Calculated densities of states near the Fermi level of crystals of space group P4/mmm

Listed below are the densities of states near the Fermi level of 13 crystals of space group P4/mmm, as calculated in VASP with r2SCAN. Prior to these calculations, the crystal structures were relaxed with PBE. The mean atomic mass listed in the table is not a result of the calculations but follows directly from the chemical formula.

```
crystal,mean atomic mass (u),DOS within 0.2 eV of the Fermi level (states/eV per atom)
V6PdPt,75.9,1.19
Fe3CoNi2,57.3,0.67
TiAlNi6,53.4,0.65
WMo,139.9,0.49
RbRu2SbO6,50.5,0.41
HfNbPb2O6,78.2,0.39
NiRuSi4,45.4,0.36
Al4CuPt,61.1,0.34
K2TlAuI6,124.1,0.32
SrNb2PbO6,57.7,0.32
Zn4Sb2S,76.7,0.30
TiTaAl6,48.8,0.26
Ba2TaAlSe6,95.6,0.17
```

The density of states near the Fermi level ranges from 0.17 states/eV per atom for Ba2TaAlSe6 to 1.19 states/eV per atom for V6PdPt. Within this table, the density of states near the Fermi level and the mean atomic mass show no clear relation to each other.

It should be borne in mind that these calculations cannot show whether every crystal considered here can be made. Some are known only as hypothetical structures.